**Crystals that contain zinc compared by minimum direct gap, mean nearest-neighbour distance and density**

The table covers 10 crystals that contain zinc. Each row gives minimum direct gap, mean nearest-neighbour distance and density as calculated with PBEsol, using the unnamed plane-wave code.

```
crystal     structure  minimum direct gap (eV)  mean nearest-neighbour distance (Å)  density (g/cm³)
MgZnS2          I-42d                     2.68                                 2.36             3.06
Mg2Zn2CdS5       Imm2                     2.05                                 2.39             3.48
Mg6ZnO7          R-3m                     3.48                                 2.11             4.08
Mg3Zn2O5         C2/m                     3.27                                 2.11             4.96
Zn2BeTeSe2       P3m1                     1.34                                 2.36             5.30
Zn2CdSe3         P3m1                     0.74                                 2.47             5.49
MgZnGe2O6          R3                     3.09                                 1.90             5.58
Zn2AlInO5    P6_3/mmc                     1.57                                 1.95             5.72
Zn5CdTe6         P31m                     1.11                                 2.64             5.78
Zn2GaCuTe4      I-42m                     0.70                                 2.58             5.89
```

The minimum direct gap and the mean nearest-neighbour distance mostly run against each other. A larger minimum direct gap usually comes with a smaller mean nearest-neighbour distance. MgZnS2 and Zn2AlInO5 go against this: MgZnS2 has the larger minimum direct gap (2.68 eV against 1.57 eV), yet its mean nearest-neighbour distance is larger, 2.36 Å against 1.95 Å. I find the same kind of exception when I compare Mg6ZnO7 with MgZnGe2O6. With 3.48 eV against 3.09 eV, Mg6ZnO7 has the larger minimum direct gap, and still its mean nearest-neighbour distance is larger: 2.11 Å, where MgZnGe2O6 gives 1.90 Å. The mean minimum direct gap is 2.91 eV among the crystals that contain magnesium (there are 5) and 1.09 eV among the others.

Calculations of this kind cannot show that all of these crystals can be made. Some of them exist only on paper.